Films with (001) faces and their mean nearest-neighbour distance, surface energy, ionisation energy and minimum direct gap

For 8 films with (001) faces, the mean nearest-neighbour distance, surface energy, ionisation energy and minimum direct gap were calculated with PBE, using VASP. The results are given in the following table.

```
crystal       crystal structure    film  mean nearest-neighbour distance (Å)  surface energy (J/m²)  ionisation energy (eV)  minimum direct gap (eV)
MgSiO3(001)                C2/c   5.0 Å                               1.7081                   1.03                     5.7                    3.228
KI(001)               rock salt  14.4 Å                               3.5652                   0.08                     5.7                    3.904
MgS(001)              rock salt  10.4 Å                               2.5638                   0.40                     5.6                    3.212
AlN(001)              rock salt  10.1 Å                               2.0233                   1.33                     4.8                    3.319
PtBiTe(001)               P2_13   6.8 Å                               2.7103                   0.40                     4.5                    0.249
ZrTiO4(001)                P2_1   5.1 Å                               1.9424                   2.04                     4.5                    2.788
BaO2(001)                I4/mmm  13.8 Å                               1.8992                   0.22                     4.4                    2.432
Ba2HfO4(001)             I4/mmm  13.5 Å                               2.2909                   0.48                     3.6                    2.806
```

In most cases, a larger minimum direct gap was accompanied by a higher ionisation energy. This did not hold for Ba2HfO4(001) and PtBiTe(001). The minimum direct gap of Ba2HfO4(001), 2.806 eV, exceeded that of PtBiTe(001), 0.249 eV, but the ionisation energy of Ba2HfO4(001) was lower, at 3.6 eV against 4.5 eV. Of the crystals in the table, KI(001) had the largest minimum direct gap, at 3.904 eV, and PtBiTe(001) the smallest, at 0.249 eV.